Table of density of states near the Fermi level and work function: films with (001) faces

The table lists the density of states near the Fermi level and work function of 18 films with (001) faces, calculated with revPBE in GPAW 26.7.0. The crystal structures were relaxed beforehand with PBE.

```
crystal        crystal structure                     film  DOS within 0.2 eV of the Fermi level (states/eV per atom)  work function (eV)
CoMoSi(001)                 Pnma                   10.4 Å                                                      0.932                 4.3
FeCoNi(001)                    –  12 Å, Fe at the surface                                                      0.903                 4.9
TiSi2(001)                  Fddd                    8.6 Å                                                      0.804                 3.6
TiGe2(001)                  Fddd                   11.0 Å                                                      0.751                 4.0
WGe2(001)                 I4/mmm                   16.6 Å                                                      0.637                 4.4
HfSi(001)                   Pnma                   13.1 Å                                                      0.597                 3.9
TiNiSi(001)               P4/nmm                   18.6 Å                                                      0.537                 3.3
SnP(001)               rock salt                   16.8 Å                                                      0.485                 4.2
Nb4AlTe8(001)              F-43m                   16.9 Å                                                      0.458                 4.7
Ti2NbN3(001)              I4/mmm                   19.4 Å                                                      0.449                 3.0
Au2Pd(001)                     –  12 Å, Au at the surface                                                      0.427                 5.0
In(001)                      bcc                    7.6 Å                                                      0.409                 3.8
NiSi(001)                   Pnma                   11.2 Å                                                      0.398                 4.4
AuSb2(001)                  Pa-3                   10.2 Å                                                      0.383                 4.1
GaW4S8(001)                F-43m                    9.8 Å                                                      0.363                 4.6
Al4Ni(001)                  I4/m                    9.7 Å                                                      0.326                 4.1
YBi(001)               rock salt                   15.8 Å                                                      0.139                 3.9
YSb(001)               rock salt                   15.5 Å                                                      0.118                 4.0
```

The work function ranges from 3.0 eV for Ti2NbN3(001) to 5.0 eV for Au2Pd(001). No clear link between the density of states near the Fermi level and the work function appears in these data. Split by whether they contain titanium, the crystals differ in mean work function: 3.5 eV for those 4, 4.3 eV for the others.